Densities computed for a set of crystals of two elements

This table gives computed densities for 20 crystals of two elements. The calculations used PBE as implemented in the unnamed plane-wave code. The calculations do not produce the mean atomic mass. We obtain it from the formula of each crystal.

```
crystal	structure	mean atomic mass (u)	density (g/cm³)
CaCu3	Cu3Au type	58	5.7
FeSi	P6/mmm	42	5.4
RbY2	fluorite	88	3.3
HfN	P6/mmm	96	7.9
HfC3	P6_3/mmc	54	8.0
HfO3	Fm-3m	57	10.1
Sn2P	C2/m	89	5.9
CsAg	zinc blende	120	2.5
Y2N	Pn-3m	64	4.4
ZnS7	P4mm	36	2.4
TiAs3	P6_3/mmc	68	6.0
Al2Cu3	P-3m1	49	5.9
SnTe	wurtzite	123	4.9
GaSe2	fluorite	76	5.5
Hf3H8	P6/mmm	49	8.2
BF	Cmme	15	2.1
Y2Os	cubic Laves	123	8.9
TaH4	I4/m	37	10.3
In2P	I4_1/amd	87	5.5
VBr3	ReO3 type	73	3.7
```

Among these crystals, the density is highest for TaH4 (10.3 g/cm³). It is lowest for BF (2.1 g/cm³). The mean atomic mass and the density show no clear relation in this table.